**Maximum shift of a host atom, outward shift of the neighbours and defect formation energy of mercury vacancies**

The following table contains calculated maximum shift of a host atom, outward shift of the neighbours and defect formation energy for 10 mercury vacancies. The calculations used PBE as implemented in the unnamed code.

| crystal | crystal structure | defect | max. shift of a host atom (Å) | mean outward shift of neighbours (Å) | defect formation energy (eV) |
|---|---|---|---|---|---|
| HgSnCO | R3m | Hg vacancy, cell of 63 atoms | 0.282 | 0.21 | 2.12 |
| CdHgTeS | P3m1 | Hg vacancy, cell of 35 atoms | 0.257 | -0.03 | 1.70 |
| HgS | P6_3mc | Hg vacancy (site 3 of 3), cell of 35 atoms | 0.235 | -0.09 | 2.10 |
| FeHgPt2 | P4/mmm | Hg vacancy, cell of 31 atoms | 0.317 | -0.10 | -0.17 |
| Hg2TeS | P-4m2 | Hg vacancy, −0.5% biaxial strain in the (001) plane, cell of 31 atoms | 0.394 | -0.19 | 1.47 |
| CdHgSeS | P3m1 | Hg vacancy, cell of 35 atoms | 0.270 | -0.21 | 2.09 |
| Cd2Hg3Te3Se2 | Cm | Hg vacancy (site 3 of 3), cell of 29 atoms | 0.310 | -0.28 | 1.77 |
| ZnHgSiSe4 | I-4 | Hg vacancy, cell of 34 atoms | 0.331 | -0.28 | 2.21 |
| Hg4GeSnSe8 | C2 | Hg vacancy (site 3 of 3), cell of 27 atoms | 1.220 | -0.31 | 1.30 |
| Hg5Te2S3 | R3m | Hg vacancy (site 5 of 5), cell of 29 atoms | 0.460 | -0.40 | 1.17 |

Crystals with a larger outward shift of the neighbours generally have a smaller maximum shift of a host atom. The Hg vacancy in Hg2TeS departs from this tendency: its outward shift of the neighbours is larger than that of the Hg vacancy in Cd2Hg3Te3Se2 (-0.19 Å against -0.28 Å), yet its maximum shift of a host atom is larger (0.394 Å against 0.310 Å). Another exception concerns the Hg vacancy in HgSnCO and the Hg vacancy in HgS. The outward shift of the neighbours of the Hg vacancy in HgSnCO, 0.21 Å, is larger than that of the Hg vacancy in HgS, -0.09 Å, yet the maximum shift of a host atom of the Hg vacancy in HgSnCO, 0.282 Å, is larger than that of the Hg vacancy in HgS, 0.235 Å.